Minimum direct gap, ionisation energy and electron affinity of films that contain thallium

For each of 9 films that contain thallium, the table shows the minimum direct gap, ionisation energy and electron affinity. These are calculated values (HSE06@PBE, GPAW). Relaxation of the structures was done separately, with PBE.

| crystal | crystal structure | film | minimum direct gap (eV) | ionisation energy (eV) | electron affinity (eV) |
|---|---|---|---|---|---|
| TlAgTe(010) | Pnma | 4.9 Å | 1.104 | 4.2 | 3.06 |
| TlBiS2(11-20) | R-3m | 8.3 Å | 2.257 | 5.3 | 3.09 |
| TlAgSe(010) | Pnma | 7.0 Å | 1.729 | 5.3 | 3.56 |
| CsTlICl(110) | P4mm | 10.5 Å | 3.591 | 5.5 | 1.93 |
| AlGaTlP3(010) | Imm2 | 4.0 Å | 2.078 | 5.7 | 3.62 |
| GaTlTeSe(100) | P4/mbm | 12.7 Å | 1.272 | 5.8 | 4.72 |
| CsTlBrCl(110) | P4mm | 6.9 Å | 4.459 | 5.8 | 1.38 |
| CsTlI2(10-10) | P-3m1 | 18.0 Å | 3.657 | 6.1 | 2.51 |
| Tl2SnCl6(111) | Fm-3m | 17.8 Å | 3.836 | 8.3 | 4.51 |

Of all entries, Tl2SnCl6(111) has the highest ionisation energy (8.3 eV) and TlAgTe(010) the lowest ionisation energy (4.2 eV). On the whole, the ionisation energy and the minimum direct gap rise together, though not in every case.

Compare GaTlTeSe(100) and TlBiS2(11-20). The ionisation energy is 5.8 eV for GaTlTeSe(100) and 5.3 eV for TlBiS2(11-20), so GaTlTeSe(100) has the higher ionisation energy. Still, its minimum direct gap of 1.272 eV is smaller than the 2.257 eV of TlBiS2(11-20). Averaged over the 3 crystals that contain chlorine, the ionisation energy is 6.5 eV. For the others it is 5.4 eV.